The table lists 8 crystals of space group P1 together with their longitudinal speed of sound, mean nearest-neighbour distance and bulk modulus, as calculated with PET-OMAD-S in UPET.

<table>
<tr><th>crystal</th><th>longitudinal speed of sound (km/s)</th><th>mean nearest-neighbour distance (Å)</th><th>bulk modulus (GPa)</th></tr>
<tr><td>Ta2NbW3C5</td><td>6.151</td><td>2.16</td><td>318.81</td></tr>
<tr><td>MgZn3Si4N8</td><td>8.766</td><td>1.82</td><td>192.95</td></tr>
<tr><td>Zn4PC4N7</td><td>5.298</td><td>1.44</td><td>65.75</td></tr>
<tr><td>InAgTeSe</td><td>3.521</td><td>2.78</td><td>60.42</td></tr>
<tr><td>Ga7Sb3As2P2</td><td>4.519</td><td>2.44</td><td>60.13</td></tr>
<tr><td>Zn2Cd3TeSeS3</td><td>4.049</td><td>2.45</td><td>57.68</td></tr>
<tr><td>Zn4Cd6Te3SeS6</td><td>3.996</td><td>2.46</td><td>56.25</td></tr>
<tr><td>Ga4In2Sb3AsP2</td><td>4.195</td><td>2.47</td><td>55.25</td></tr>
</table>

Of the crystals in the table, Ta2NbW3C5 has the highest bulk modulus, at 318.81 GPa, and Ga4In2Sb3AsP2 the lowest, at 55.25 GPa. Where the mean nearest-neighbour distance is larger, the bulk modulus is usually lower. Ta2NbW3C5 and Zn4PC4N7 go against this. The mean nearest-neighbour distance of Ta2NbW3C5 is larger (2.16 Å versus 1.44 Å), but its bulk modulus, 318.81 GPa, is higher than the 65.75 GPa of Zn4PC4N7.